Exercise: comparing refractive index, effective electron mass and heat capacity at 300 K across crystals that contain magnesium

The table below lists the refractive index, effective electron mass and heat capacity at 300 K of 6 crystals that contain magnesium, all calculated with PBE in Quantum ESPRESSO.

```
crystal	structure	long-wavelength refractive index	electron mass (mₑ)	isobaric heat capacity at 300 K (J/(K·mol of atoms))
KMgF3	cubic perovskite	1.44	0.518	22
MgTe	rock salt	2.99	0.211	25
MgS	rock salt	2.33	0.344	23
RbKMg2F6	Fm-3m	1.46	0.496	23
MgSe	rock salt	2.58	0.285	24
MgO	rock salt	1.80	0.339	19
```

- On the whole, a higher heat capacity at 300 K goes with a higher refractive index in this table.
- Check KMgF3 and MgO for yourself. KMgF3 has the higher heat capacity at 300 K (22 J/(K·mol of atoms), against 19 J/(K·mol of atoms) for MgO), yet its refractive index (1.44) is lower than that of MgO (1.80).
- In this set, no crystal has a heat capacity at 300 K above that of MgTe (25 J/(K·mol of atoms)), and none has one below that of MgO (19 J/(K·mol of atoms)).
- In the series MgO 19 J/(K·mol of atoms), MgS 23 J/(K·mol of atoms), MgSe 24 J/(K·mol of atoms), MgTe 25 J/(K·mol of atoms), only one element changes, and the heat capacity at 300 K increases every time it is replaced by the next heavier one.